Crystals of space group Pmm2, calculated density and density of states near the Fermi level

This table gives 11 crystals of space group Pmm2 with their density and density of states near the Fermi level, calculated in VASP 6.6.1 with PBEsol.

| crystal | density (g/cm³) | DOS within 0.2 eV of the Fermi level (states/eV per atom) |
|---|---|---|
| Co2Ni3Pd2Pt | 11.96 | 1.44 |
| Zr3Zn | 6.96 | 1.03 |
| NiW | 15.37 | 0.90 |
| FeCoNi | 9.01 | 0.79 |
| In2Ni3Cu3 | 9.52 | 0.52 |
| Ni3Cu3Si2 | 8.04 | 0.50 |
| NbCrN2 | 7.73 | 0.45 |
| La2Al3Sn | 5.24 | 0.43 |
| GaCu6Sn | 9.13 | 0.28 |
| AlCu6Sn | 8.46 | 0.28 |
| Ag6SnSb | 10.02 | 0.23 |

In this set, density of states near the Fermi level does not follow density in any clear way. Similar density, different density of states near the Fermi level: FeCoNi at 9.01 g/cm³ and 0.79 states/eV per atom, GaCu6Sn at 9.13 g/cm³ and 0.28 states/eV per atom.